To get a feel for how such data can be read, we start from a table of 17 crystals that contain yttrium. Their maximum zone-centre phonon frequency without LO shift, minimum optical phonon frequency, band gap and mean nearest-neighbour distance were calculated with LDA in CP2K.

| crystal | structure | max. phonon at Γ, no LO shift (cm⁻¹) | min. optical phonon at Γ (cm⁻¹) | band gap (eV) | mean nearest-neighbour distance (Å) |
|---|---|---|---|---|---|
| Y2S3 | P-3m1 | 323 | 95.4 | 1.5 | 2.6726 |
| Y2O3 | P-3m1 | 526 | 147.3 | 4.1 | 2.2367 |
| YGaCu2S4 | I-4 | 356 | 58.8 | 1.4 | 2.3100 |
| YAl3 | Cu3Au type | 302 | 179.1 | 0.0 | 2.9527 |
| YP6 | Pm-3m | 501 | -179.9 | 0.0 | 2.3323 |
| YAlN2 | P-6m2 | 669 | -352.4 | 0.6 | 2.1359 |
| Y2GaInS6 | P-6m2 | 369 | -158.3 | 0.2 | 2.4885 |
| Y2ScAlO6 | R-3 | 740 | 116.9 | 4.4 | 1.9613 |
| YAlO3 | R-3c | 782 | 26.2 | 5.1 | 1.9354 |
| YC2 | I4/mmm | 1689 | 355.0 | 0.0 | 1.6586 |
| Y2Te2S | R-3m | 241 | 55.1 | 0.0 | 2.8795 |
| YTiO3 | cubic perovskite | 749 | -112.8 | 0.0 | 2.0597 |
| YGaN2 | P3m1 | 647 | 120.8 | 1.0 | 2.0087 |
| LaYO3 | P3m1 | 512 | 124.8 | 3.9 | 2.2912 |
| Y2InN3 | I4/mmm | 579 | 103.1 | 0.6 | 2.3421 |
| YInAg2S4 | I-4 | 326 | 26.0 | 1.2 | 2.4778 |
| YSi2 | P6/mmm | 429 | 124.6 | 0.0 | 2.5550 |

There is a clear inverse trend between the mean nearest-neighbour distance and the maximum zone-centre phonon frequency without LO shift. On the whole, the crystals with a larger mean nearest-neighbour distance show a lower maximum zone-centre phonon frequency without LO shift. An exception can be found in Y2InN3 and YGaCu2S4. With 2.3421 Å, Y2InN3 has a larger mean nearest-neighbour distance than YGaCu2S4 with 2.3100 Å, yet its maximum zone-centre phonon frequency without LO shift (579 cm⁻¹) is higher than the maximum zone-centre phonon frequency without LO shift of YGaCu2S4 (356 cm⁻¹). Reading down the column, we find that the mean nearest-neighbour distance is largest for YAl3, at 2.9527 Å, and smallest for YC2, at 1.6586 Å. It is common for LDA to underestimate band gaps, so the values here are usually smaller than measured ones. Here is a point that often confuses beginners. When a table of phonon frequencies shows a negative number, it is reporting an imaginary frequency, and an imaginary frequency means that the structure is not stable in the form shown.